Defect formation energy and outward shift of the neighbours across point defects in crystals that contain tantalum

Below are the defect formation energy and outward shift of the neighbours of 17 point defects in crystals that contain tantalum. None of these numbers are measured. They come from PBE calculations done in GPAW.

<table>
<tr><th>crystal</th><th>crystal structure</th><th>defect</th><th>defect formation energy (eV)</th><th>mean outward shift of neighbours (Å)</th></tr>
<tr><td>Ta2O5</td><td>Pbam</td><td>O vacancy (site 2 of 3), cell of 27 atoms</td><td>5.896</td><td>0.82</td></tr>
<tr><td>ScTaB4</td><td>Pmmm</td><td>Sc-on-Ta antisite, −1.5% biaxial strain in the (001) plane, cell of 24 atoms</td><td>-0.086</td><td>0.00</td></tr>
<tr><td>HfTaC2</td><td>R-3m</td><td>Ta-on-Hf antisite, cell of 32 atoms</td><td>0.644</td><td>-0.04</td></tr>
<tr><td>TaGaC2</td><td>R3m</td><td>Ga-on-Ta antisite, cell of 28 atoms</td><td>3.314</td><td>0.03</td></tr>
<tr><td>BaTaS3</td><td>P6_3/mmc</td><td>Ta vacancy, cell of 29 atoms</td><td>1.874</td><td>0.07</td></tr>
<tr><td>TaC</td><td>P6_3mc</td><td>C vacancy (site 1 of 2), cell of 31 atoms</td><td>1.208</td><td>-0.16</td></tr>
<tr><td>TaSiC2</td><td>R3m</td><td>C vacancy (next to 3 Si and 1 Ta), cell of 27 atoms</td><td>1.501</td><td>-0.09</td></tr>
<tr><td>TaNbP4</td><td>Cm</td><td>Nb-on-Ta antisite, cell of 36 atoms</td><td>-0.079</td><td>0.00</td></tr>
<tr><td>TaCu</td><td>R-3m</td><td>Ta vacancy, cell of 31 atoms</td><td>2.233</td><td>-0.03</td></tr>
<tr><td>Ta2W2Si7Ge</td><td>Imm2</td><td>Si vacancy (site 3 of 7), cell of 23 atoms</td><td>2.519</td><td>-0.01</td></tr>
<tr><td>HfTaNbC3</td><td>P3m1</td><td>Ta vacancy, cell of 23 atoms</td><td>5.772</td><td>0.06</td></tr>
<tr><td>Ta2Si</td><td>antifluorite</td><td>Si vacancy, cell of 23 atoms</td><td>2.466</td><td>-0.18</td></tr>
<tr><td>TaWMo5P7</td><td>P3m1</td><td>Mo vacancy (site 4 of 5), cell of 41 atoms</td><td>2.269</td><td>-0.07</td></tr>
<tr><td>TiTaRe2</td><td>Heusler</td><td>Ti-on-Ta antisite, cell of 32 atoms</td><td>0.188</td><td>-0.01</td></tr>
<tr><td>TaRu3</td><td>Cu3Au type</td><td>Ru-on-Ta antisite, cell of 32 atoms</td><td>0.548</td><td>-0.06</td></tr>
<tr><td>Ta4MnS8</td><td>P6_3/mmc</td><td>Mn-on-Ta antisite (site 2 of 2), cell of 26 atoms</td><td>1.956</td><td>-0.11</td></tr>
<tr><td>TaNbGa6</td><td>C2/m</td><td>Ga vacancy (next to 8 Ga, 1 Nb and 3 Ta), cell of 23 atoms</td><td>1.113</td><td>-0.08</td></tr>
</table>

The O vacancy in Ta2O5 has the largest outward shift of the neighbours, at 0.82 Å, while the Si vacancy in Ta2Si has the smallest, at -0.18 Å. Comparing the defect formation energy with the outward shift of the neighbours across the table, no obvious trend shows up. The energies given are for neutral defects, taking the pure elements as the source and sink of atoms.